VASP calculations with optB86b-vdW give the Fermi velocity and density of states near the Fermi level of the 6 crystals of space group C2/m listed here. The underlying crystal structures were obtained by relaxation with PBE. The mean atomic mass is not a calculated result but follows from the formula.

```
crystal  mean atomic mass (u)  mean Fermi velocity (×10⁵ m/s)  DOS within 0.2 eV of the Fermi level (states/eV per atom)
V2H                      34.3                             3.3                                                      0.737
Cu2H                     42.7                             9.5                                                      0.157
MnNi2Pt                  91.9                             2.5                                                      1.186
FeNi2Pt                  92.1                             2.4                                                      1.308
CoNi2Pt                  92.8                             2.5                                                      1.311
Ta2H                    121.0                             5.4                                                      0.532
```

A higher Fermi velocity tends to go with a lower density of states near the Fermi level. CoNi2Pt and FeNi2Pt run against this trend. The Fermi velocity of CoNi2Pt is higher (2.5 ×10⁵ m/s against 2.4 ×10⁵ m/s), but its density of states near the Fermi level is higher (1.311 states/eV per atom against 1.308 states/eV per atom). Extremes of Fermi velocity: Cu2H at 9.5 ×10⁵ m/s and FeNi2Pt at 2.4 ×10⁵ m/s. Averaged over the 3 crystals that contain platinum, the Fermi velocity is 2.5 ×10⁵ m/s. The remaining crystals average 6.1 ×10⁵ m/s.